Table of maximum shift of a host atom and outward shift of the neighbours for point defects in crystals that contain antimony

Using the unnamed code with r2SCAN, the maximum shift of a host atom and outward shift of the neighbours were calculated for 11 point defects in crystals that contain antimony. The table shows the results.

```
crystal,crystal structure,defect,max. shift of a host atom (Å),mean outward shift of neighbours (Å)
GaSb3Te2Se4,–,"Sb-on-Te antisite (site 2 of 2), sheet, cell of 20 atoms",0.70,-0.1
Cu3SbSe4,Pmn2_1,"Se vacancy (site 2 of 3), cell of 31 atoms",0.57,0.3
InBi2SbTe4S2,–,"Bi-on-S antisite (next to 3 Bi, 2 In and 1 Sb), sheet, cell of 20 atoms",0.38,0.1
GaBSb2,P3m1,"Ga vacancy (site 2 of 2), cell of 31 atoms",0.34,-0.3
PtSb2,Pa-3,"Sb-on-Pt antisite, cell of 48 atoms",0.21,0.2
GaIn4Sb3As2,Cm,"Ga-on-Sb antisite (site 3 of 3), cell of 30 atoms",0.19,-0.2
Al2Ga2SbAs3,Amm2,"As-on-Sb antisite, cell of 48 atoms",0.15,-0.1
SrZnSbF,P4/nmm,"F vacancy, cell of 31 atoms",0.09,0.1
BaCaAu2Sb2,P-3m1,"Ba vacancy, cell of 23 atoms",0.09,0.0
ScNiSb,half-Heusler,"Ni-on-Sb antisite, cell of 24 atoms",0.05,0.0
K2NbSbO6,Pmm2,"O vacancy (site 5 of 5), cell of 39 atoms",0.04,0.0
```

In this table, no clear link between the outward shift of the neighbours and the maximum shift of a host atom can be seen. The maximum shift of a host atom ranges from 0.04 Å for the O vacancy in K2NbSbO6 to 0.70 Å for the Sb-on-Te antisite in GaSb3Te2Se4.